How crystals that contain niobium compare in mean nearest-neighbour distance and density

Calculations with SevenNet-l3i5 in SevenNet 0.13.0 supply the mean nearest-neighbour distance and density of 19 crystals that contain niobium, which the following table sets side by side. One column, the mean atomic mass, stands apart: the formula determines it, not the calculations.

```
crystal,mean nearest-neighbour distance (Å),density (g/cm³),mean atomic mass (u)
TaNb2Ru2W (P4mm),2.746,12.6,125
YNbCoAu (Amm2),2.693,9.5,109
Nb3Zn (Pmm2),2.715,8.1,86
NbAs2 (C2/m),2.631,7.3,81
Ta2NbMoS8 (Pmmm),2.434,5.6,67
Hf3NbO8 (I-42m),2.035,9.2,63
Ta3NbN4O4 (Cm),1.962,7.6,63
Ba4Nb2O9 (P-3m1),2.201,5.5,59
Ba2NbInO6 (Fm-3m),2.230,6.4,58
LuNbO4 (P2_1),2.039,7.7,55
Ba3CaNb2O9 (P6_3/mmc),2.186,5.3,52
LaNbO4 (Pmc2_1),2.067,5.8,49
Sr3ZrNb2O9 (P-3m1),2.220,5.4,46
Zr3NbO8 (Pmmm),2.207,6.1,41
Sr2ScNbO6 (I4/m),2.149,5.0,41
Ti3Nb2V2N7 (R3m),2.107,6.4,38
Ti3NbC4 (P-43m),2.060,4.4,36
LiNbO2 (P-6m2),2.085,5.3,33
Li2NbNi3O8 (P6_3mc),1.925,4.7,29
```

TaNb2Ru2W has the highest density in the table, 12.6 g/cm³, while Ti3NbC4 has the lowest, 4.4 g/cm³. Where the density is higher, the mean atomic mass tends to be higher too.

Compare LuNbO4 with Ta2NbMoS8. The density is higher for LuNbO4, 7.7 g/cm³ against 5.6 g/cm³, and still the mean atomic mass of LuNbO4 is lower: 55 u against 67 u. Why is Ta2NbMoS8 less dense than LuNbO4 when its atoms are heavier? Its volume per atom of 20.0 Å³ exceeds the 12.0 Å³ of LuNbO4, and since density is mean atomic mass divided by volume per atom, this accounts for it. Split the table in two: 3 crystals contain tantalum and average a density of 8.6 g/cm³, and the remaining ones average 6.4 g/cm³.

Whether every one of these crystals can be made is a question such calculations leave open. Some exist only on paper.